I calculated the net spin moments per atom of 17 crystals that contain iron with PBEsol in Quantum ESPRESSO 7.5, and the table below lists the results. Unlike the other columns, the mean atomic mass is not computed but read off the formula.

```
crystal      structure  mean atomic mass (u)  net moment per atom (μB)
FeW               Cmmm                 119.8                       0.0
Ca3FeN3         P6_3/m                  31.2                       0.0
Al2FeMo3          P4mm                  66.3                       0.1
FeCuH4            Cmmm                  20.6                       0.3
Sr2MnFeO6        Fm-3m                  38.2                       0.7
FePd3             Cmmm                  93.8                       1.0
FeNi3           I4/mmm                  58.0                       1.1
AlFeCo2         P4/mmm                  50.2                       1.2
FeNi2Rh          F-43m                  69.0                       1.2
InFe2O4           R-3m                  41.5                       1.3
MnFeAgGe         F-43m                  72.8                       1.3
Fe2CoNi3Pt2       Pmm2                  92.1                       1.3
Fe3Co2Ni7        P-4m2                  58.0                       1.3
Cr5FeTe3Se3       P3m1                  78.0                       1.5
FeCo              P2/c                  57.4                       2.2
FeCo              Pmm2                  57.4                       2.2
Fe4Co             C2/m                  56.5                       2.3
```

I split the table: the 6 crystals that contain cobalt average 1.8 μB in net spin moment per atom, the remaining ones 0.8 μB. I checked whether the mean atomic mass tracks the net spin moment per atom, and in this set it does not in any clear way.

A caveat: calculations of this kind don't show which of these crystals can be made, and a few exist only in theory.